# Longitudinal speed of sound, Debye temperature, bulk modulus and Young's modulus of crystals that contain oxygen

The table lists 9 crystals that contain oxygen with their longitudinal speed of sound, Debye temperature, bulk modulus and Young's modulus. All values were calculated with MACE-MPA-0 in MACE.

```
crystal	longitudinal speed of sound (km/s)	elastic Debye temperature (K)	bulk modulus (GPa)	Young's modulus (GPa)
Ba2La2CuO6 (I4/mmm)	4.932	339.00	93.43	112.2
LuIn2BiO6 (P-3m1)	5.141	346.50	141.95	138.1
Hf2TiSnO8 (P2)	5.839	372.96	164.11	127.8
HfZn2GeO6 (R3)	6.191	512.95	164.69	218.8
La4Hf3TiO14 (R-3m)	6.315	473.65	177.06	223.8
Mg2SnO4 (spinel)	7.103	556.32	147.85	176.4
Sc3PO7 (R3m)	7.121	465.92	112.30	92.7
SrSc2ZrO6 (Pmc2_1)	7.200	544.91	156.40	182.3
Be3B2O6 (P4_2/mnm)	10.436	1021.04	193.98	274.2
```

Be3B2O6 has the highest Young's modulus in the table, at 274.2 GPa. Sc3PO7 has the lowest Young's modulus, at 92.7 GPa. On the whole, a crystal with a higher bulk modulus also has a higher Young's modulus. This is a tendency, not a law. Hf2TiSnO8 is an exception. Its bulk modulus is higher than that of Mg2SnO4 (164.11 GPa against 147.85 GPa). Yet its Young's modulus is lower: 127.8 GPa against 176.4 GPa. Hf2TiSnO8 and HfZn2GeO6 have almost the same bulk modulus: 164.11 GPa and 164.69 GPa. Their Young's modulus differs clearly, 127.8 GPa against 218.8 GPa.